**Results for crystals that contain oxygen: mean nearest-neighbour distance, density and band gap**

Using AM05 in SIESTA 5.4.2, we computed the mean nearest-neighbour distance, density and band gap of 10 crystals that contain oxygen. The table summarizes these results. The mean atomic mass follows from the composition. It is not an output of the calculations.

```
crystal     structure  mean nearest-neighbour distance (Å)  mean atomic mass (u)  density (g/cm³)  band gap (eV)
Si3GeO8            P3                                1.638                    24             2.50          4.574
Li3Ni2SbO6       C2/m                                2.070                    30             5.20          1.089
LaB2ClO4          P-1                                1.671                    32             4.01          4.422
SrGaNO2        P4/mmm                                2.128                    41             5.46          0.000
Sr2NiMoO6       Fm-3m                                2.096                    43             5.88          0.427
CdSb2O6         P-31m                                2.066                    50             6.30          1.120
Ba2TiNbO6       Fm-3m                                2.180                    51             6.46          0.000
InAgO2           R-3m                                2.109                    64             7.04          0.209
CoPtO2           R-3m                                1.914                    72            11.76          0.000
BaPbO3           Imma                                2.302                    79             8.00          0.184
```

We observe an inverse trend between the density and the band gap. Exceptions may occur. An exception appears for InAgO2 and SrGaNO2. Their densities are 7.04 g/cm³ and 5.46 g/cm³, so the density of InAgO2 is higher. Their band gaps are 0.209 eV and 0.000 eV, so the band gap of InAgO2 is larger.